This table contains 8 crystals of two elements and their formation energy and mean nearest-neighbour distance, each calculated with rev-vdW-DF2 in CP2K 2026.2.

\begin{tabular}{lrr}
\hline
crystal & formation energy (eV/atom) & mean nearest-neighbour distance (Å) \\
\hline
SeS3 (Cmc2\_1) & 0.125 & 2.19 \\
Cd3As2 (Pn-3m) & 0.109 & 2.80 \\
Ge3Sn (R3m) & 0.053 & 2.56 \\
WSe3 (P4/ncc) & -0.004 & 2.37 \\
Bi8Te9 (R-3m) & -0.203 & 3.15 \\
IrSe2 (CdI2 type) & -0.222 & 2.51 \\
HfSe2 (P6\_3/mmc) & -1.202 & 2.70 \\
ScN (WC type) & -1.688 & 2.27 \\
\hline
\end{tabular}

Within this set, the formation energy does not follow the mean nearest-neighbour distance in any clear way. Of the crystals listed, Bi8Te9 has the largest mean nearest-neighbour distance (3.15 Å) and SeS3 the smallest mean nearest-neighbour distance (2.19 Å).